Scope: 10 hafnium vacancies. Quantities: maximum shift of a host atom, outward shift of the neighbours and defect formation energy. Method: MACE-MPA-0, run in MACE.

| crystal | crystal structure | defect | max. shift of a host atom (Å) | mean outward shift of neighbours (Å) | defect formation energy (eV) |
|---|---|---|---|---|---|
| Hf3P2 | Pnma | Hf vacancy (site 1 of 3), cell of 39 atoms | 0.13 | 0.00 | 2.578 |
| Hf2GeSnO8 | Pmmm | Hf vacancy (site 2 of 3), cell of 23 atoms | 0.20 | 0.13 | 16.321 |
| HfTiN2 | C2 | Hf vacancy (site 3 of 3), cell of 35 atoms | 0.15 | 0.05 | 2.727 |
| Sr2HfTiO6 | I4/m | Hf vacancy, cell of 39 atoms | 0.19 | 0.07 | 15.662 |
| Hf2N2O | I4/mmm | Hf vacancy, cell of 24 atoms | 0.28 | 0.22 | 9.203 |
| Zr3Hf3CN5 | Cm | Hf vacancy (site 1 of 3), cell of 35 atoms | 0.15 | 0.13 | 4.323 |
| ZrHfC2 | P4/mmm | Hf vacancy, cell of 31 atoms | 0.12 | 0.11 | 8.182 |
| Hf2CrCN2 | P3m1 | Hf vacancy (next to 3 C and 3 N), cell of 23 atoms | 0.15 | 0.04 | 3.776 |
| HfWN2 | P-6m2 | Hf vacancy, cell of 35 atoms | 0.09 | 0.01 | -0.053 |
| Hf3Al2WC2 | P3m1 | Hf vacancy (site 2 of 3), cell of 31 atoms | 0.08 | 0.08 | 4.479 |

The extremes of defect formation energy are 16.321 eV for the Hf vacancy in Hf2GeSnO8 and -0.053 eV for the Hf vacancy in HfWN2. The defect formation energy and the outward shift of the neighbours tend to rise together. Where the defect formation energy is higher, the outward shift of the neighbours is mostly larger. The tendency does not hold for the Hf vacancy in Sr2HfTiO6 and the Hf vacancy in Zr3Hf3CN5. Although the Hf vacancy in Sr2HfTiO6 has the higher defect formation energy, 15.662 eV against 4.323 eV, its outward shift of the neighbours of 0.07 Å is smaller than the 0.13 Å of the Hf vacancy in Zr3Hf3CN5. The 3 crystals that contain oxygen have a mean defect formation energy of 13.729 eV. The others average 3.716 eV.

Defect energies are for neutral defects, with atoms exchanged with the pure elements.